I calculated the band gap, effective hole mass and effective electron mass of 12 crystals that contain arsenic with PBE, using VASP, and collected the results in the following table. The column with the mean atomic mass was added from the formulas and was not an output of the calculations.

| crystal | structure | band gap (eV) | hole mass (mₑ) | electron mass (mₑ) | mean atomic mass (u) |
|---|---|---|---|---|---|
| BiAsO4 | I4_1/a | 2.745 | 1.051 | 0.58 | 58.0 |
| Ba2TaAsO6 | Fm-3m | 2.368 | 0.338 | 0.63 | 62.7 |
| Al5InAsP5 | R3 | 1.864 | 0.393 | 0.34 | 40.0 |
| Al2Ga4As3P3 | P-4m2 | 1.178 | 0.179 | 0.09 | 54.2 |
| Al3Ga4As4P3 | R3m | 0.955 | 0.177 | 0.10 | 53.7 |
| Ga6AsN5 | P31m | 0.824 | 0.303 | 0.11 | 46.9 |
| SnAs2S4 | Pnma | 0.711 | 1.760 | 0.27 | 56.7 |
| AlGa2As3 | C222 | 0.650 | 0.107 | 0.04 | 65.2 |
| Al7Sb3As4 | R3m | 0.474 | 0.247 | 0.09 | 61.0 |
| AlGa5As6 | R3 | 0.391 | 0.082 | 0.03 | 68.8 |
| Al5B2As5P2 | R3m | 0.379 | 0.229 | 0.11 | 42.4 |
| K2TiAs2 | Ibam | 0.335 | 0.352 | 1.79 | 55.2 |

- When the crystals were compared, those with a larger effective electron mass mostly also had a larger effective hole mass.
- Ba2TaAsO6 and SnAs2S4 went against this. With 0.63 mₑ, Ba2TaAsO6 had a larger effective electron mass than SnAs2S4, which had 0.27 mₑ. Even so, the effective hole mass of Ba2TaAsO6, 0.338 mₑ, was smaller than that of SnAs2S4, 1.760 mₑ.
- Of all the crystals in the table, K2TiAs2 had the largest effective electron mass (1.79 mₑ), and AlGa5As6 had the smallest effective electron mass (0.03 mₑ).
- The mean effective electron mass was 0.11 mₑ for the 7 crystals that contain aluminium and 0.68 mₑ for the remaining ones.

It should be kept in mind that calculations of this kind cannot tell whether every one of these crystals can be made. Some have only been proposed on paper.